Calculated c-axis Drude plasma energy and density for crystals of two elements

The following table holds calculated values of the c-axis Drude plasma energy and density for 13 crystals of two elements. The calculations were done with PBEsol in Quantum ESPRESSO.

| crystal | structure | c-axis Drude plasma energy (eV) | density (g/cm³) |
|---|---|---|---|
| CoOs | WC type | 5.9 | 16.957 |
| TaN | P-62m | 3.3 | 14.466 |
| RhRu | P4/nmm | 8.1 | 12.611 |
| NiRu | P4/nmm | 6.0 | 11.105 |
| NbRh | P4/mmm | 7.8 | 10.611 |
| PdSb | NiAs type | 6.6 | 9.358 |
| NbZn | P4/mmm | 3.6 | 8.495 |
| MoB2 | I4_1/amd | 5.4 | 7.598 |
| HfBe5 | P6/mmm | 3.7 | 6.181 |
| ZrTi | P-6m2 | 2.4 | 5.904 |
| ZrH2 | I4/mmm | 3.9 | 5.791 |
| SiGe2 | fluorite | 10.3 | 5.034 |
| TiAl | P-6m2 | 3.6 | 3.793 |

No clear relation between the density and the c-axis Drude plasma energy can be seen in this table. The c-axis Drude plasma energy ranges from 2.4 eV for ZrTi to 10.3 eV for SiGe2.